The table below lists the density and lattice parameter b of 9 crystals of space group Imma that contain oxygen, as calculated with rev-vdW-DF2 in CP2K 2026.2.

| crystal | density (g/cm³) | b (Å) |
|---|---|---|
| SrZrO3 | 5.3 | 8.23 |
| SrSnO3 | 6.1 | 8.18 |
| SrHfO3 | 7.6 | 8.14 |
| SrTiO3 | 5.0 | 7.84 |
| WMoO6 | 5.5 | 7.50 |
| Ca2SnO4 | 4.1 | 6.73 |
| Cd2SnO4 | 6.6 | 6.59 |
| Zn2SnO4 | 6.1 | 6.35 |
| Mg2SnO4 | 4.5 | 6.33 |

The density is highest for SrHfO3, which reaches 7.6 g/cm³, and lowest for Ca2SnO4, which has 4.1 g/cm³. In this table, the density and the lattice parameter b show no clear relation to each other. The density increases steadily along SrTiO3 5.0 g/cm³, SrZrO3 5.3 g/cm³, SrHfO3 7.6 g/cm³, where one element is replaced by the next one down its group.